**Table of Debye temperature, longitudinal speed of sound and Young's modulus for a set of crystals that contain aluminium**

Listed below are the Debye temperature, longitudinal speed of sound and Young's modulus of 9 crystals that contain aluminium. All values are calculated, with rigid-ion Morse as the method and LAMMPS as the program.

```
crystal,structure,elastic Debye temperature (K),longitudinal speed of sound (km/s),Young's modulus (GPa)
ScAl3O6,R-3,837.76,10.03,290.99
MgSc2ZnAl2O8,Imm2,672.80,8.55,208.50
ScAlO3,P4/mbm,820.88,9.20,286.15
Mg4ScAlO7,P6_3/mmc,583.62,8.29,131.53
MgSc3ZnAlO8,R3m,646.46,8.31,197.88
Al2SnO5,Pnma,567.52,7.12,176.24
LiAlCo2O4,C2/m,701.78,7.81,249.75
ZrAl2O5,Cmcm,637.48,8.51,202.67
ScAlO3,Cm,671.63,8.55,193.96
```

The values of Debye temperature are bounded by those of ScAl3O6 and Al2SnO5, at 837.76 K and 567.52 K respectively. On the whole, Young's modulus and Debye temperature move in the same direction across the table, although individual crystals depart from this. One departure from the trend concerns ZrAl2O5 and ScAlO3 (Cm). With a Young's modulus of 202.67 GPa, ZrAl2O5 lies above ScAlO3 (Cm) at 193.96 GPa, but its Debye temperature, 637.48 K, is lower than that of ScAlO3 (Cm), 671.63 K.